## Crystals of space group Imm2: band gaps

The band gaps were calculated for 8 crystals of space group Imm2. The method is r2SCAN. The program is GPAW. Before these calculations, the structures were relaxed with PBEsol. The mean atomic mass comes from the formula, not from the calculations.

```
crystal      band gap (eV)  mean atomic mass (u)
CrAl2B2               0.00                  25.5
Ti2SO                 0.00                  35.9
TiTaNbC3              0.00                  59.6
Si3Ge2C               0.00                  40.3
Sc2Al2GaSb5           0.98                  82.2
GaIn2P3               1.35                  65.4
Al2GaP3               1.93                  36.1
AlGa2N3               3.10                  34.7
```

Ti2SO and Al2GaP3 have nearly the same mean atomic mass, 35.9 u and 36.1 u. Their band gap differs clearly: 0.00 eV against 1.93 eV. Knowing the mean atomic mass does not help to predict the band gap in this set. Among the crystals, 4 contain gallium. On average, their band gap is 1.84 eV. The remaining crystals average 0.00 eV.